## Calculated ionisation energy, minimum direct gap and electron affinity of films with (11-20) faces that contain sulfur

We used SIESTA 5.4.2 with LDA to calculate the ionisation energy, minimum direct gap and electron affinity of 10 films with (11-20) faces that contain sulfur. The table shows the values. All structures were first relaxed with PBEsol.

| crystal | crystal structure | film | ionisation energy (eV) | minimum direct gap (eV) | electron affinity (eV) |
|---|---|---|---|---|---|
| Mg2TeS(11-20) | P3m1 | 6.4 Å | 5.7 | 2.638 | 3.114 |
| CdHgTeS(11-20) | R3m | 8.7 Å | 5.6 | 1.111 | 4.476 |
| MgZn2S3(11-20) | P3m1 | 5.8 Å | 6.0 | 2.882 | 3.223 |
| GeSnSeS(11-20) | R3m | 4.0 Å | 4.9 | 1.410 | 3.911 |
| Mg2SeS(11-20) | R-3m | 9.4 Å | 4.8 | 0.908 | 3.900 |
| Na3LiS4(11-20) | P-6m2 | 10.8 Å | 4.2 | 1.048 | 3.225 |
| Sn5Se4S(11-20) | R-3m | 4.2 Å | 4.9 | 1.161 | 3.789 |
| Zn4CdS5(11-20) | R3m | 7.7 Å | 6.4 | 2.555 | 3.840 |
| ZnCdSeS(11-20) | P3m1 | 6.0 Å | 6.0 | 2.229 | 3.813 |
| Pb5SeS4(11-20) | R-3m | 4.2 Å | 4.9 | 1.625 | 3.259 |

In general, a higher ionisation energy goes with a larger minimum direct gap, with some exceptions. For CdHgTeS(11-20) and GeSnSeS(11-20) the order is not as expected. CdHgTeS(11-20) has a higher ionisation energy (5.6 eV against 4.9 eV) and a smaller minimum direct gap (1.111 eV against 1.410 eV). Averaged over the 3 crystals that contain zinc, the minimum direct gap is 2.555 eV. The other crystals average 1.414 eV. The largest minimum direct gap in the table is that of MgZn2S3(11-20), 2.882 eV. The smallest is that of Mg2SeS(11-20), 0.908 eV.